For 10 point defects in crystals that contain oxygen, the change in volume per atom and distance to the site's neighbours were calculated with PBEsol+D3, using SIESTA 5.4.2. The results are collected in the table that follows.

```
crystal    crystal structure                                                             defect  change in volume (%)  mean distance to neighbours (Å)
Ba2PbO4               I4/mmm                                                             25% Cl                27.865                            2.584
LiO                 P6_3/mmc                                          K-doped, cell of 32 atoms                10.427                            2.277
SrCaAu4O8                I-4                                                           6.25% Cl                 3.496                            2.343
Si2GeSnO8               Cmm2                                                            6.25% H                 1.581                            1.979
SiO2                   I-42d  Ga-doped, +1% biaxial strain in the (001) plane, cell of 24 atoms                 1.336                            1.830
AlInCdO4                Imma                                         Sb-doped, cell of 28 atoms                 1.230                            2.210
MgZnO2                Pmn2_1                      25% Al, +2% biaxial strain in the (001) plane                 0.917                            1.830
MgZn4O5                I-4m2                                                           12.5% Al                 0.040                            1.808
ZnO                 wurtzite                                                              25% N                −0.691                            1.945
Bi2SeO2               I4/mmm                                                             10% Ga                −1.259                            1.929
```

Among these crystals, Ba2PbO4 with 25% Cl has the largest change in volume per atom, at 27.865 %, and Bi2SeO2 with 10% Ga the smallest, at −1.259 %. As a rule, though not without exceptions, the change in volume per atom rises with the distance to the site's neighbours. One departure from the rule concerns ZnO with 25% N and Ga-doped SiO2. Although ZnO with 25% N has the larger distance to the site's neighbours (1.945 Å, compared with 1.830 Å), its change in volume per atom of −0.691 % is smaller than the 1.336 % of Ga-doped SiO2.